Crystals that contain nitrogen compared by basal-plane thermal expansion coefficient at 300 K, basal-plane lattice thermal conductivity at 300 K and refractive index

Below are calculated values of basal-plane thermal expansion coefficient at 300 K, basal-plane lattice thermal conductivity at 300 K and refractive index for 14 crystals that contain nitrogen. The calculations used PBEsol in VASP.

```
crystal    structure  basal-plane thermal expansion coefficient at 300 K (×10⁻⁶/K)  basal-plane lattice thermal conductivity at 300 K (W/(m K))  long-wavelength refractive index
ScAl2N3         P3m1                                                           3.1                                                        108.8                               2.4
Al2GaN3         P3m1                                                           3.2                                                        157.0                               2.2
AlGa2N3         P3m1                                                           3.5                                                        145.3                               2.3
Sc2GaN3        P-3m1                                                           8.8                                                         12.0                               3.1
Sc2AlN3        P-3m1                                                           7.7                                                         23.4                               3.1
ScAlInN3        P3m1                                                           9.0                                                          9.7                               2.9
MgGeN2          R-3m                                                           8.9                                                         19.9                               2.5
B3PN2          I-4m2                                                           2.7                                                        225.6                               2.8
Sc2InN3        P-3m1                                                           8.5                                                         13.5                               3.1
GaAlN2        P4/mmm                                                           8.9                                                         26.7                               2.5
Sc2AlInN4       R-3m                                                           8.8                                                         10.7                               2.9
YAlN2           P3m1                                                           7.7                                                         24.2                               2.5
Y2ScGaN4        R-3m                                                          10.9                                                          5.0                               3.2
ScAlGaN3        P3m1                                                           8.8                                                         11.1                               2.8
```

Where the basal-plane lattice thermal conductivity at 300 K is higher, the basal-plane thermal expansion coefficient at 300 K is mostly smaller. GaAlN2 and Sc2InN3 do not fit the tendency. The basal-plane lattice thermal conductivity at 300 K is 26.7 W/(m K) for GaAlN2 and 13.5 W/(m K) for Sc2InN3. The basal-plane thermal expansion coefficient at 300 K is 8.9 ×10⁻⁶/K for GaAlN2 and 8.5 ×10⁻⁶/K for Sc2InN3, so the basal-plane thermal expansion coefficient at 300 K of GaAlN2 is larger. In the series Sc2AlN3 7.7 ×10⁻⁶/K, Sc2GaN3 8.8 ×10⁻⁶/K, Sc2InN3 8.5 ×10⁻⁶/K, one element moves down its group of the periodic table. The basal-plane thermal expansion coefficient at 300 K does not change in one direction throughout.

The calculations say nothing about whether these crystals can be made. Some have only been computed.